**Table of crystals of space group Pm-3m with their elastic constant C44, elastic constant C12, Young's modulus and volume per atom**

The table lists the elastic constant C44, elastic constant C12, Young's modulus and volume per atom of 10 crystals of space group Pm-3m, calculated with MACE-MPA-0 in MACE.

```
crystal	C44 (GPa)	C12 (GPa)	Young's modulus (GPa)	volume per atom (Å³)
BaCa3O	25	26.3	21.4	30.05
BaCd3S4	19	33.8	60.2	24.52
Ca4Te3Se	23	15.6	65.0	31.29
Mg3InB	11	25.2	54.2	19.42
Li3TlTe3	8	18.5	28.0	31.87
Fe4C	89	144.8	270.3	10.68
TiTa3C4	194	165.7	551.7	10.92
Sn	6	12.9	43.4	29.20
CeB6	54	81.8	217.9	9.98
Sn4Se3S	10	18.9	53.1	27.10
```

The smallest volume per atom belongs to CeB6 (9.98 Å³), the largest volume per atom to Li3TlTe3 (31.87 Å³). The elastic constant C12 and the volume per atom tend to move in opposite directions: a higher elastic constant C12 usually comes with a smaller volume per atom. Compare BaCa3O with Sn4Se3S: the elastic constant C12 is 26.3 GPa for BaCa3O and 18.9 GPa for Sn4Se3S, while the volume per atom is 30.05 Å³ and 27.10 Å³. So the crystal with the higher elastic constant C12 here has the larger volume per atom. Another exception comes from Li3TlTe3 and Sn. The elastic constant C12 of Li3TlTe3 is higher (18.5 GPa versus 12.9 GPa), yet Li3TlTe3 has a larger volume per atom than Sn, with 31.87 Å³ compared with 29.20 Å³.